Change in volume per atom and distance to the site's neighbours in point defects in crystals that contain hafnium

The table lists change in volume per atom and distance to the site's neighbours for 8 point defects in crystals that contain hafnium. All values were calculated with r2SCAN+D3(BJ) in the unnamed plane-wave code.

```
crystal    crystal structure                      defect  change in volume (%)  mean distance to neighbours (Å)
Hf2TeSe2S               P3m1                     12.5% I                 1.537                             2.94
Hf3Se5S                 P3m1  As-doped, cell of 36 atoms                -0.870                             2.64
HfSn3S8                   Cm  Sb-doped, cell of 24 atoms                 0.111                             2.61
Hf3Te2S4                P3m1  Zr-doped, cell of 36 atoms                 0.081                             2.59
HfSn3SeS7                R3m  Ga-doped, cell of 48 atoms                -1.059                             2.51
HfO2                  Pca2_1                       25% Y                 5.344                             2.29
ZrHfO4                 P-4m2                     12.5% Y                 1.060                             2.25
HfTi4N5                 R-3m   O-doped, cell of 40 atoms                 0.113                             2.24
```

HfO2 with 25% Y has the largest change in volume per atom in the table, 5.344 %. Ga-doped HfSn3SeS7 has the smallest, -1.059 %. No clear link between distance to the site's neighbours and change in volume per atom appears here. Averaged over the 5 crystals that contain sulfur, the change in volume per atom comes to -0.040 %. Over the others it comes to 2.172 %.